## Crystals that contain oxygen: refractive index, static permittivity and longitudinal speed of sound

We calculated the refractive index, static permittivity and longitudinal speed of sound of 15 crystals that contain oxygen. The method was PBEsol, and the runs were done in the unnamed plane-wave code.

```
crystal              long-wavelength refractive index  static relative permittivity  longitudinal speed of sound (km/s)
TiO2 (Pbca)                                      2.66                          64.4                                8.85
ZrO2 (Pbca)                                      2.20                          22.6                                7.19
Ba3ZrSn2O9 (P4/mmm)                              2.20                          30.4                                6.42
Lu4SO5 (C2)                                      2.20                          18.0                                4.40
Y2TaNbO8 (C2)                                    2.19                          20.0                                6.22
Y3InO6 (Pc)                                      2.12                          19.4                                6.40
SnO2 (I4_1/amd)                                  2.06                           9.8                                6.01
Ge2N2O (Cmc2_1)                                  2.04                           7.6                                5.90
ZnSiO3 (Imm2)                                    2.03                          13.0                                7.91
NaLiNb2O6 (C2/c)                                 1.99                          14.2                                5.36
Li6BrClO2 (P4/mmm)                               1.86                          13.6                                6.34
CaSeO4 (Cmcm)                                    1.75                           8.1                                5.08
GeO2 (I-42d)                                     1.68                           5.3                                3.73
Li2H6SeSO10 (P1)                                 1.58                           6.2                                3.50
KClO3 (R3m)                                      1.57                           5.8                                3.43
```

The static permittivity and the longitudinal speed of sound tend to move together. A higher static permittivity usually comes with a higher longitudinal speed of sound. There can be exceptions. Y2TaNbO8 and ZnSiO3 break the pattern. The static permittivity of Y2TaNbO8 is higher: 20.0 against 13.0. But its longitudinal speed of sound is lower: 6.22 km/s against 7.91 km/s. One more exception involves Lu4SO5 and SnO2. On static permittivity, Lu4SO5 is ahead with the higher value: 18.0 against 9.8. On longitudinal speed of sound, though, Lu4SO5 comes out lower: 4.40 km/s against 6.01 km/s.